## Calculated density of states near the Fermi level and Fermi velocity of crystals of two elements

The following table contains the density of states near the Fermi level and Fermi velocity of 10 crystals of two elements. These values were obtained by calculation with r2SCAN+rVV10, run in VASP 6.6.1. The crystal structures had been relaxed with rev-vdW-DF2 before these calculations were made. The column of mean atomic mass followed from the formula alone and was not part of the calculated results.

| crystal | structure | DOS within 0.2 eV of the Fermi level (states/eV per atom) | mean Fermi velocity (×10⁵ m/s) | mean atomic mass (u) |
|---|---|---|---|---|
| FeI2 | CdI2 type | 0.9 | 1.412 | 103.21 |
| FeBr2 | CdI2 type | 0.8 | 1.586 | 71.88 |
| FeCl2 | CdI2 type | 0.7 | 1.687 | 42.25 |
| CuBr2 | CdI2 type | 1.0 | 1.782 | 74.45 |
| FeS | P4/nmm | 0.5 | 3.421 | 43.95 |
| MoTe2 | CdI2 type | 0.3 | 3.425 | 117.05 |
| CuBr2 | C2/m | 0.7 | 3.446 | 74.45 |
| WS2 | R-3m | 0.3 | 4.766 | 82.65 |
| CoTe2 | CdI2 type | 0.4 | 6.246 | 104.71 |
| PtTe | R-3m | 0.5 | 8.195 | 161.34 |

A lower density of states near the Fermi level was usually found in the crystals whose Fermi velocity was higher. One exception was PtTe, whose Fermi velocity of 8.195 ×10⁵ m/s was higher than the 3.425 ×10⁵ m/s of MoTe2, while its density of states near the Fermi level, 0.5 states/eV per atom, was higher than that of MoTe2, 0.3 states/eV per atom. The 3 crystals that contain bromine had a mean density of states near the Fermi level of 0.8 states/eV per atom, compared with 0.5 states/eV per atom for the others.